### Films with (001) faces: electron affinity and band gap

Below are the calculated electron affinity and band gap of 7 films with (001) faces. All values were obtained with AM05 in SIESTA. Structural relaxation preceded these calculations and was carried out with PBE.

```
crystal,crystal structure,film,electron affinity (eV),band gap (eV)
LuNbO4(001),P2/c,10.5 Å,4.014,3.14
Zr3HfO8(001),Immm,10.4 Å,4.209,2.58
TiO2(001),Pnma,18.1 Å,3.783,2.41
Al4GeO8(001),C2/m,15.2 Å,4.866,1.76
K2SnTe3(001),Cmce,8.8 Å,3.750,1.38
Si2Ge(001),C2/c,"12.9 Å, H-capped",3.588,0.72
Si(001),Cmcm,"6.4 Å, H-capped",3.722,0.69
```

Of the crystals listed, Al4GeO8(001) has the largest electron affinity (4.866 eV) and Si2Ge(001) the smallest electron affinity (3.588 eV). The electron affinity is mostly larger where the band gap is larger, though not in every case. LuNbO4(001) and Al4GeO8(001) run against this tendency: LuNbO4(001) has the larger band gap (3.14 eV against 1.76 eV), yet its electron affinity is smaller (4.014 eV against 4.866 eV). The 4 crystals that contain oxygen have a mean electron affinity of 4.218 eV, the others one of 3.687 eV.